### Calculated electron affinity and minimum direct gap of films that contain selenium

This table gives the electron affinity and minimum direct gap of 10 films that contain selenium. The figures were calculated, using r2SCAN within VASP. Structural relaxation was carried out earlier with PBEsol and not repeated for these calculations.

```
crystal           crystal structure                    film  electron affinity (eV)  minimum direct gap (eV)
AlAgSeS(010)                     Cc                   4.1 Å                   3.393                      3.2
Sc2BiSeBrO3(101)                  –  7 Å, Se at the surface                   3.583                      3.3
MgHgTeSe(11-20)                 R3m                   4.4 Å                   3.589                      2.2
GaAgSe2(110)                  I-42d                   4.2 Å                   3.656                      2.7
Sn7Se5S2(110)                  C2/m                   8.1 Å                   4.039                      1.1
CdPbSe2(100)                 Pmn2_1                   6.1 Å                   4.099                      1.0
PbSe(110)                 rock salt                  10.8 Å                   4.259                      0.3
Cd3Se2S(010)                   Imm2                  19.1 Å                   4.536                      1.5
InAgSe2(100)                 P4/nmm                   7.9 Å                   4.661                      0.4
CdCu2GeSe4(100)               I-42m                  14.3 Å                   4.952                      0.9
```

As a general trend, a crystal with a larger minimum direct gap tends to have a smaller electron affinity. One case running against this is Cd3Se2S(010), whose minimum direct gap (1.5 eV) exceeds that of CdPbSe2(100) (1.0 eV) while its electron affinity (4.536 eV) is larger than that of CdPbSe2(100) (4.099 eV). The mean electron affinity is 4.529 eV among the 3 crystals that contain cadmium and 3.883 eV among those that do not.